Crystals that contain thorium compared by birefringence, electronic permittivity and elastic constant C44

For 6 crystals that contain thorium we calculated the birefringence, electronic permittivity and elastic constant C44 with PBEsol, running the unnamed code, and the results are summarised below.

| crystal | structure | birefringence, extraordinary less ordinary index | electronic relative permittivity | C44 (GPa) |
|---|---|---|---|---|
| ThSiO4 | I4_1/amd | 0.059 | 3.781 | 61 |
| ThGeO4 | I4_1/amd | 0.083 | 4.043 | 52 |
| ThNa2F6 | P-62m | 0.055 | 2.400 | 23 |
| ThK2F6 | P-62m | 0.043 | 2.372 | 15 |
| ThRb2F6 | P-62m | 0.035 | 2.416 | 14 |
| ThCs2F6 | P-62m | 0.027 | 2.568 | 13 |

In most cases a crystal with a higher birefringence also has a higher elastic constant C44. Compare ThGeO4 and ThSiO4: 0.083 against 0.059 for the birefringence, but 52 GPa against 61 GPa for the elastic constant C44, so the elastic constant C44 of ThGeO4 is lower despite its higher birefringence. The elastic constant C44 decreases step by step along ThNa2F6 23 GPa, ThK2F6 15 GPa, ThRb2F6 14 GPa, ThCs2F6 13 GPa, in which only one element changes down its group.